We calculated the density and bulk modulus of 9 crystals that contain aluminium. The calculations used PET-MAD-S 1.6+D3(BJ) and were run in UPET 0.3.1.

```json
[
  {"crystal": "AlGa2Tl3Se3S3", "structure": "Cm", "density (g/cm³)": 5.99, "bulk modulus (GPa)": 31.65},
  {"crystal": "Sc5AlIn2N8", "structure": "P2", "density (g/cm³)": 5.53, "bulk modulus (GPa)": 206.72},
  {"crystal": "CaAlBiO", "structure": "P6_3mc", "density (g/cm³)": 5.52, "bulk modulus (GPa)": 56.37},
  {"crystal": "AlGa2As3", "structure": "I-4m2", "density (g/cm³)": 4.81, "bulk modulus (GPa)": 67.36},
  {"crystal": "Sc4AlGaN6", "structure": "Pmmn", "density (g/cm³)": 4.79, "bulk modulus (GPa)": 211.67},
  {"crystal": "Al3GaInAs5", "structure": "Pm", "density (g/cm³)": 4.51, "bulk modulus (GPa)": 66.45},
  {"crystal": "Al2Ga2InP5", "structure": "Cm", "density (g/cm³)": 3.66, "bulk modulus (GPa)": 78.46},
  {"crystal": "Al4SbAs2P", "structure": "Amm2", "density (g/cm³)": 3.63, "bulk modulus (GPa)": 66.55},
  {"crystal": "Al4Te2SeS", "structure": "P31m", "density (g/cm³)": 3.61, "bulk modulus (GPa)": 23.64}
]
```

The data give no clear trend between the density and the bulk modulus. AlGa2As3 and Sc4AlGaN6 are close in density, at 4.81 g/cm³ and 4.79 g/cm³. In bulk modulus they are far apart, at 67.36 GPa and 211.67 GPa. Sc4AlGaN6 has the highest bulk modulus in the table, 211.67 GPa. Al4Te2SeS has the lowest, 23.64 GPa.